Crystals that contain potassium: density, bulk modulus and Young's modulus

The table lists the density, bulk modulus and Young's modulus of 10 crystals that contain potassium, calculated with PBE in SIESTA 5.4.2.

<table>
<tr><th>crystal</th><th>structure</th><th>density (g/cm³)</th><th>bulk modulus (GPa)</th><th>Young's modulus (GPa)</th></tr>
<tr><td>K3AuO</td><td>Pm-3m</td><td>3.69</td><td>23.5</td><td>36</td></tr>
<tr><td>K2AgAuO4</td><td>P-1</td><td>5.76</td><td>60.0</td><td>69</td></tr>
<tr><td>KNa5Au2O2</td><td>I4/mmm</td><td>4.55</td><td>34.0</td><td>54</td></tr>
<tr><td>RbK3H4</td><td>Pm-3m</td><td>1.75</td><td>13.6</td><td>24</td></tr>
<tr><td>KNa2AuO</td><td>P4/mmm</td><td>4.31</td><td>29.3</td><td>46</td></tr>
<tr><td>KTlI2</td><td>P-3m1</td><td>4.65</td><td>15.5</td><td>14</td></tr>
<tr><td>KPdF3</td><td>cubic perovskite</td><td>4.28</td><td>74.2</td><td>55</td></tr>
<tr><td>KH</td><td>rock salt</td><td>1.43</td><td>14.2</td><td>26</td></tr>
<tr><td>CsK3Cl4</td><td>Pm-3m</td><td>2.26</td><td>15.8</td><td>22</td></tr>
<tr><td>KNa3</td><td>Fm-3m</td><td>1.04</td><td>7.0</td><td>7</td></tr>
</table>

Compared pair by pair, the crystal whose bulk modulus is higher usually has the higher Young's modulus too. KTlI2 and RbK3H4 run counter to this tendency. The bulk modulus of KTlI2 (15.5 GPa) exceeds that of RbK3H4 (13.6 GPa), whereas the Young's modulus of KTlI2 (14 GPa) is lower than that of RbK3H4 (24 GPa).

For the 4 entries that contain oxygen, the mean Young's modulus comes to 51 GPa. The other entries average 25 GPa. The Young's modulus ranges from 7 GPa for KNa3 to 69 GPa for K2AgAuO4. Measured volumes are usually slightly smaller than those from PBE, so the calculated densities are slightly low.